**Minimum optical phonon frequency and bulk modulus: results for crystals that contain oxygen**

We ran PET-MAD-S 1.6 calculations in UPET for 10 crystals that contain oxygen. The table shows the resulting minimum optical phonon frequency and bulk modulus.

| crystal | structure | min. optical phonon at Γ (cm⁻¹) | bulk modulus (GPa) |
|---|---|---|---|
| HfTiRu2O8 | P2/m | -141.97 | 218 |
| WSiGe4O8 | P2/m | 91.94 | 84 |
| K2TaBiO6 | P4/mmm | -155.27 | 144 |
| ZrAg2WO6 | R-3 | 66.77 | 168 |
| Li2WPbO6 | P4/m | -285.28 | 135 |
| Co2PtPbO4 | P2/m | 28.10 | 196 |
| Cd2Sb2O7 | C2/m | 86.42 | 92 |
| WSiO4 | Cmmm | 158.95 | 300 |
| MoGeO2 | R-3m | 94.26 | 129 |
| InCuO2 | P6_3/mmc | 35.72 | 134 |

The highest minimum optical phonon frequency is found for WSiO4 (158.95 cm⁻¹), the lowest minimum optical phonon frequency for Li2WPbO6 (-285.28 cm⁻¹). Sorted by minimum optical phonon frequency, the crystals show no clear pattern in bulk modulus.

Negative values in this table mark imaginary phonon frequencies. Where one appears, the structure is not stable in this form.